# Computed density of states near the Fermi level and Fermi velocity for crystals of two elements

We calculated the density of states near the Fermi level and Fermi velocity of 7 crystals of two elements with AM05, using Elk, and collect the results here. Before these calculations, all structures had been relaxed with PBEsol. Only the mean atomic mass is not a calculated result. It is obtained from the chemical formula.

\begin{tabular}{lrrr}
\hline
crystal & mean atomic mass (u) & DOS within 0.2 eV of the Fermi level (states/eV per atom) & mean Fermi velocity (×10⁵ m/s) \\
\hline
NbP (NiAs type) & 61.94 & 0.64 & 3.675 \\
NbAs (rock salt) & 83.91 & 0.86 & 5.483 \\
CdTe (rock salt) & 120.00 & 0.43 & 5.742 \\
MoN (rock salt) & 54.98 & 0.82 & 6.220 \\
AlNi (R-3m) & 42.84 & 0.40 & 6.352 \\
LaS (rock salt) & 85.48 & 0.56 & 6.986 \\
ZrN (rock salt) & 52.62 & 0.32 & 10.422 \\
\hline
\end{tabular}

In this table, NbAs has the highest density of states near the Fermi level, at 0.86 states/eV per atom, and ZrN the lowest, at 0.32 states/eV per atom. As a rule, the Fermi velocity is lower where the density of states near the Fermi level is higher, with some exceptions. The trend does not hold for NbAs and NbP. With 0.86 states/eV per atom against 0.64 states/eV per atom, NbAs has the higher density of states near the Fermi level, and still its Fermi velocity, at 5.483 ×10⁵ m/s, is higher than that of NbP, at 3.675 ×10⁵ m/s.